This table collects the minimum direct gaps of 6 crystals of space group I4/mmm. The values come from G0W0@PBEsol calculations carried out in VASP 6.6.1. The structures used here are those obtained by relaxation with PBE. Unlike the other columns, the mean atomic mass requires no calculation, only the formula.

```json
[
  {"crystal": "Y2TeO2", "mean atomic mass (u)": 67.48, "minimum direct gap (eV)": 3.3},
  {"crystal": "La2TeO2", "mean atomic mass (u)": 87.48, "minimum direct gap (eV)": 3.6},
  {"crystal": "Na2HgO2", "mean atomic mass (u)": 55.71, "minimum direct gap (eV)": 3.6},
  {"crystal": "Sc2InN3", "mean atomic mass (u)": 41.13, "minimum direct gap (eV)": 1.6},
  {"crystal": "Ca2ZnN2", "mean atomic mass (u)": 34.71, "minimum direct gap (eV)": 1.9},
  {"crystal": "Sc2AlN3", "mean atomic mass (u)": 26.49, "minimum direct gap (eV)": 1.5}
]
```

The 3 crystals that contain oxygen have a mean minimum direct gap of 3.5 eV, against 1.7 eV for the others. A larger minimum direct gap generally goes with a higher mean atomic mass. An exception is Na2HgO2. With a larger minimum direct gap than Y2TeO2 (3.6 eV and 3.3 eV), it has the lower mean atomic mass (55.71 u and 67.48 u).